Lattice parameter c and band gap of crystals of space group Cc that contain germanium

For 8 crystals of space group Cc that contain germanium the table gives lattice parameter c and band gap. The numbers were calculated with PBE, run in GPAW.

```
crystal     c (Å)  band gap (eV)
SiGeCSO    5.6664           2.30
Ge2CSO     5.7513           1.48
GeSeS      6.1679           1.99
GeTe4C     6.3221           0.32
Li2GeSe2S  6.6003           1.68
Si3Ge      6.7545           0.00
SiGe3      6.9548           0.00
Si2Ge3Sn   7.0853           0.38
```

On the whole, the crystals with a larger lattice parameter c are the ones with a smaller band gap. Compare Si2Ge3Sn and Si3Ge. The lattice parameter c of Si2Ge3Sn is larger (7.0853 Å against 6.7545 Å), but its band gap is larger (0.38 eV against 0.00 eV).